The table lists the change in volume per atom and distance to the site's neighbours of 7 gold-doped crystals that contain arsenic, calculated with r2SCAN in VASP 6.6.1.

| crystal | crystal structure | defect | change in volume (%) | mean distance to neighbours (Å) |
|---|---|---|---|---|
| SrCd2AsP | P4mm | Au-doped, cell of 30 atoms | -0.73 | 3.08 |
| K4ZnAs2 | R-3m | Au-doped, cell of 28 atoms | 0.03 | 2.43 |
| InAs | zinc blende | Au-doped, cell of 32 atoms | -0.64 | 2.52 |
| LaPd2As2 | I4/mmm | Au-doped, cell of 25 atoms | 1.10 | 2.64 |
| PdAs2 | Pa-3 | Au-doped, cell of 24 atoms | 1.20 | 2.58 |
| SrCu2As2 | I4/mmm | Au-doped, cell of 25 atoms | 1.79 | 2.63 |
| CdAs2 | I4_122 | Au-doped, cell of 24 atoms | -0.97 | 2.61 |

Au-doped SrCu2As2 has the largest change in volume per atom in the table, at 1.79 %, and Au-doped CdAs2 the smallest, at -0.97 %. We find no clear link between the distance to the site's neighbours and the change in volume per atom in this set.